The band gap and mean nearest-neighbour distance in this table were calculated for 8 films with (001) faces that contain oxygen with PBEsol. The calculations were run in VASP 6.6.1.

```
crystal         crystal structure                     film  band gap (eV)  mean nearest-neighbour distance (Å)
WO2(001)                   rutile                    5.3 Å            0.0                               1.9069
TiRuO4(001)                P2_1/c                    4.9 Å            0.0                               1.8468
LiFeO2(001)              I4_1/amd                    4.1 Å            0.0                               1.9958
Mg2ZnCdO4(001)                  –  12 Å, Cd at the surface            0.5                               2.1020
Si2Sn3O10(001)                  –   8 Å, Si at the surface            0.6                               1.8130
ZrTiO4(001)                  P2/c                    5.1 Å            2.6                               1.9387
ZrO2(001)                       –    8 Å, O at the surface            3.9                               1.9973
HfO2(001)                P4_2/mnm                    6.4 Å            4.2                               1.9391
```

A similar mean nearest-neighbour distance does not mean a similar band gap here: LiFeO2(001) and ZrO2(001) have mean nearest-neighbour distances of 1.9958 Å and 1.9973 Å, but band gaps of 0.0 eV and 3.9 eV. The band gap does not follow the mean nearest-neighbour distance in any clear way here.